I ran r2SCAN calculations in VASP for 11 arsenic interstitials in crystals that contain arsenic and collected their defect formation energy and maximum shift of a host atom in the table below.

```
crystal     crystal structure                             defect  defect formation energy (eV)  max. shift of a host atom (Å)
InAs                 wurtzite  As interstitial, cell of 37 atoms                         2.572                            1.4
Ga2SbAs                  P3m1  As interstitial, cell of 37 atoms                         2.439                            1.3
GaAs                     R-3m  As interstitial, cell of 29 atoms                         3.005                            1.3
B6AsP5                     Cm  As interstitial, cell of 25 atoms                         9.151                            1.2
In5Sb2AsP2                 Cm  As interstitial, cell of 31 atoms                         2.312                            1.2
BAs               zinc blende  As interstitial, cell of 33 atoms                         8.173                            1.1
AlInSbAs                  R3m  As interstitial, cell of 29 atoms                         2.698                            1.0
CdAs2                  I4_122  As interstitial, cell of 25 atoms                         1.912                            0.9
Ag3As                P6_3/mmc  As interstitial, cell of 25 atoms                         1.454                            0.8
Sb2AsS2                  C2/m  As interstitial, cell of 31 atoms                         2.438                            0.8
Nb2AsC               P6_3/mmc  As interstitial, cell of 33 atoms                         6.566                            0.4
```

Of all entries, the As interstitial in InAs comes out with the largest maximum shift of a host atom (1.4 Å). The smallest maximum shift of a host atom is that of the As interstitial in Nb2AsC, at 0.4 Å. The defect formation energy and the maximum shift of a host atom do not appear to be related in any clear way here. Similar defect formation energy does not mean similar maximum shift of a host atom here: the As interstitial in Ga2SbAs (2.439 eV, 1.3 Å) and the As interstitial in Sb2AsS2 (2.438 eV, 0.8 Å).